Crystals of three elements compared by band gaps

For 11 crystals of three elements, band gaps were calculated with G0W0@PBE in VASP and are tabulated below. Structures were relaxed beforehand with PBEsol. Mean atomic masses are taken from the formulas rather than computed.

\begin{tabular}{lrrr}
\hline
crystal & structure & band gap (eV) & mean atomic mass (u) \\
\hline
Rb2SnBr6 & Fm-3m & 3.1 & 85 \\
AlCuO2 & R-3m & 3.2 & 31 \\
ZnSiO3 & C2/m & 5.1 & 28 \\
KAlO2 & Fd-3m & 5.3 & 25 \\
Pb2SeS & P4/mmm & 0.5 & 131 \\
YInN2 & R-3m & 2.3 & 58 \\
GaAl3As4 & Amm2 & 1.9 & 56 \\
LaAlP2 & P3m1 & 1.1 & 57 \\
KSbF6 & Fm-3m & 10.5 & 34 \\
LiBeSb & P4/nmm & 1.1 & 46 \\
TlPbI3 & cubic perovskite & 1.8 & 158 \\
\hline
\end{tabular}

The band gap ranges from 0.5 eV for Pb2SeS to 10.5 eV for KSbF6. A larger band gap tends to go with a lower mean atomic mass. Counter to this, the mean atomic mass of Rb2SnBr6 (85 u) is higher than that of LiBeSb (46 u), although Rb2SnBr6 has the larger band gap (3.1 eV against 1.1 eV).